# Densities of states near the Fermi level computed for a set of crystals of space group P3m1 that contain carbon

Below are the calculated densities of states near the Fermi level of 9 crystals of space group P3m1 that contain carbon. The calculations used PW91 as implemented in VASP. All crystals were first relaxed with PBE, and the calculations were then performed on the relaxed structures. The mean atomic mass in the table comes from the formula of each crystal rather than from the calculations.

```json
[
  {"crystal": "SnGeSiC", "DOS within 0.2 eV of the Fermi level (states/eV per atom)": 0.067, "mean atomic mass (u)": 58},
  {"crystal": "Si5C", "DOS within 0.2 eV of the Fermi level (states/eV per atom)": 0.094, "mean atomic mass (u)": 25},
  {"crystal": "Si3Ge2SnC2", "DOS within 0.2 eV of the Fermi level (states/eV per atom)": 0.200, "mean atomic mass (u)": 47},
  {"crystal": "GePb4C3", "DOS within 0.2 eV of the Fermi level (states/eV per atom)": 0.291, "mean atomic mass (u)": 117},
  {"crystal": "TiSi3SnC3", "DOS within 0.2 eV of the Fermi level (states/eV per atom)": 0.313, "mean atomic mass (u)": 36},
  {"crystal": "Nb2Si3C5", "DOS within 0.2 eV of the Fermi level (states/eV per atom)": 0.393, "mean atomic mass (u)": 33},
  {"crystal": "TiWCN", "DOS within 0.2 eV of the Fermi level (states/eV per atom)": 0.515, "mean atomic mass (u)": 64},
  {"crystal": "TaNbCN", "DOS within 0.2 eV of the Fermi level (states/eV per atom)": 0.623, "mean atomic mass (u)": 75},
  {"crystal": "TiV3SnC3", "DOS within 0.2 eV of the Fermi level (states/eV per atom)": 0.887, "mean atomic mass (u)": 44}
]
```

Of all the entries, TiV3SnC3 reaches the highest density of states near the Fermi level and SnGeSiC the lowest, with 0.887 states/eV per atom and 0.067 states/eV per atom respectively. In this table, density of states near the Fermi level and mean atomic mass show no clear relation to each other.